### Calculated elastic constant C13, longitudinal speed of sound and density of states near the Fermi level for crystals of space group I4_1md

Calculations with r2SCAN in the unnamed code were carried out for 6 crystals of space group I4_1md, and the resulting elastic constant C13, longitudinal speed of sound and density of states near the Fermi level are collected in the table.

| crystal | C13 (GPa) | longitudinal speed of sound (km/s) | DOS within 0.2 eV of the Fermi level (states/eV per atom) |
|---|---|---|---|
| LaIrGe | 101.6 | 3.929 | 0.441 |
| LaAlGe | 48.9 | 5.062 | 0.192 |
| TiWN | 186.4 | 6.325 | 0.492 |
| WMoC | 181.1 | 6.556 | 0.370 |
| TiMoC | 112.2 | 6.713 | 0.621 |
| TiMoN | 149.8 | 7.054 | 0.691 |

A higher density of states near the Fermi level mostly goes together with a higher longitudinal speed of sound in this table. Exceptions exist, such as LaIrGe compared with LaAlGe. The density of states near the Fermi level of LaIrGe (0.441 states/eV per atom) is higher than that of LaAlGe (0.192 states/eV per atom), but its longitudinal speed of sound (3.929 km/s) is lower than 5.062 km/s. The mean density of states near the Fermi level is 0.601 states/eV per atom for the 3 crystals that contain titanium and 0.334 states/eV per atom for all others in the table.